Calculated band gap on the k-point mesh and maximum atomic spin moment of crystals that contain oxygen

The table lists the band gap on the k-point mesh and maximum atomic spin moment of 14 crystals that contain oxygen, calculated with PBE+U in VASP 6.6.1. Zero stands for any gap under 0.1 eV. The formula, not the calculation, gives the mean atomic mass.

\begin{tabular}{lrrrr}
\hline
crystal & structure & gap on the k-point mesh (eV) & mean atomic mass (u) & max. spin moment of an atom (μB) \\
\hline
NaMnNO4 & Pnma & 2.88 & 22.3 & 4.62 \\
Sr2LiFe3O6 & Fmmm & 0.00 & 37.1 & 3.62 \\
Sr4Cr2O7 & Cmce & 1.46 & 43.6 & 2.90 \\
ZnCr4FeO8 & Cm & 2.45 & 32.7 & 3.72 \\
V3ZnO6 & Cmmm & 0.00 & 31.4 & 2.28 \\
Ni6WO12 & R-3 & 0.00 & 38.3 & 1.51 \\
ZnCr4PdO8 & F-43m & 0.00 & 36.3 & 2.95 \\
Sr2GaNiO5 & Ima2 & 0.00 & 42.6 & 1.61 \\
BaSr2Mn2O7 & I4/mmm & 0.00 & 44.5 & 3.28 \\
NbFe3Co2O8 & C2 & 1.40 & 36.2 & 4.26 \\
Na4Ni2O5 & Fddd & 0.66 & 26.3 & 1.13 \\
Ba3Fe2O5F2 & I4/mmm & 2.48 & 53.5 & 4.16 \\
Ca2CrMoO6 & P4/mmm & 0.99 & 32.4 & 2.83 \\
Li2Fe2TeO6 & C2/m & 1.89 & 31.7 & 3.73 \\
\hline
\end{tabular}

The band gap on the k-point mesh averages 0.22 eV among the 3 crystals that contain nickel and 1.23 eV among the others. Band gap on the k-point mesh and maximum atomic spin moment tend to rise together: a larger band gap on the k-point mesh mostly means a larger maximum atomic spin moment. Ca2CrMoO6 and Sr2LiFe3O6 run against the tendency. Ca2CrMoO6 has the larger band gap on the k-point mesh, 0.99 eV against 0.00 eV, yet the smaller maximum atomic spin moment, 2.83 μB against 3.62 μB.